**A computational survey of lattice parameter b and lattice parameter c in crystals of space group P2_12_12_1**

I calculated the lattice parameter b and lattice parameter c of 7 crystals of space group P2_12_12_1 with rev-vdW-DF2 in VASP and list the results in the table below. I list the mean atomic mass for reference. It follows from the chemical formula rather than from the calculations.

| crystal | b (Å) | c (Å) | mean atomic mass (u) |
|---|---|---|---|
| SnF2 | 5.38 | 8.2404 | 52.24 |
| GeF2 | 5.18 | 7.9542 | 36.88 |
| TeH2O4 | 7.81 | 8.7108 | 27.66 |
| H2SeO4 | 8.18 | 8.3608 | 20.71 |
| PHF2 | 6.22 | 7.6261 | 17.49 |
| GeH4 | 7.34 | 8.1130 | 15.33 |
| H2SO4 | 7.88 | 8.3103 | 14.01 |

As a rule, though not without exceptions, the crystals with a larger lattice parameter b are also those whose lattice parameter c is larger. Compare H2SeO4 and TeH2O4. The lattice parameter b of H2SeO4 is larger (8.18 Å against 7.81 Å), but its lattice parameter c is smaller (8.3608 Å against 8.7108 Å), contrary to the tendency.

I find a mean lattice parameter c of 8.4606 Å for the 3 crystals that contain oxygen, and of 7.9834 Å for all others. At the upper end of the lattice parameter c values lies TeH2O4 with 8.7108 Å. At the lower end lies PHF2 with 7.6261 Å.